## Crystals of space group P6_3/mmc that contain germanium: shear modulus, minimum optical phonon frequency, volume per atom and bulk modulus

Listed in this table are 8 crystals of space group P6_3/mmc that contain germanium, together with their shear modulus, minimum optical phonon frequency, volume per atom and bulk modulus. All values were calculated with SevenNet-l3i5 using SevenNet.

```
crystal    shear modulus (GPa)  min. optical phonon at Γ (cm⁻¹)  volume per atom (Å³)  bulk modulus (GPa)
NiIrGe                   57.03                              -50                 13.11               235.0
NiPdGe                   36.27                              -52                 13.63               157.9
NiPtGe                   32.87                              -85                 13.61               182.3
MgScGe                   18.07                              -78                 19.58                71.4
SiGe3C2                  27.21                             -154                 13.23               124.0
LaRu3SiGe                53.26                              -54                 17.47               183.2
Ge                       26.01                               66                 23.89                56.0
MnPtGe                   13.64                              -64                 15.28               108.0
```

The values of volume per atom lie between 13.11 Å³, found for NiIrGe, and 23.89 Å³, found for Ge. Taken as a whole, the table shows a lower bulk modulus for crystals whose volume per atom is larger. Compare LaRu3SiGe and SiGe3C2: the volume per atom is larger for LaRu3SiGe (17.47 Å³ against 13.23 Å³), whereas the bulk modulus of LaRu3SiGe is higher (183.2 GPa against 124.0 GPa). This does not follow the tendency. Taking separately the 3 crystals that contain nickel, one obtains a mean volume per atom of 13.45 Å³. The remaining crystals give 17.89 Å³. By convention, an imaginary phonon frequency is reported in the table as a negative value. A structure that shows one is not stable in this form.